The electron affinity and ionisation energy in the following table were computed in VASP with optB86b-vdW, for 13 single layers. Before these calculations, the structures had been relaxed with PBE+D3(BJ).

```
crystal    electron affinity (eV)  ionisation energy (eV)
MgCdCl4                      3.85                     8.0
ZnGeBr6                      5.59                     7.0
GeP                          4.08                     5.7
GaSe                         4.03                     6.0
InS                          4.68                     6.6
BiI3                         4.05                     6.6
BiSbTe3                      4.38                     5.2
BiSbTeSe2                    4.82                     5.7
NaGeI3                       3.30                     6.1
MgAu2SiS4                    3.59                     5.4
GaInSeS                      4.67                     6.0
WMoSe4                       3.85                     5.4
InTe                         4.01                     5.6
```

Of all the crystals here, ZnGeBr6 has the largest electron affinity (5.59 eV), while NaGeI3 has the smallest (3.30 eV). The ionisation energy does not follow the electron affinity in any obvious pattern here.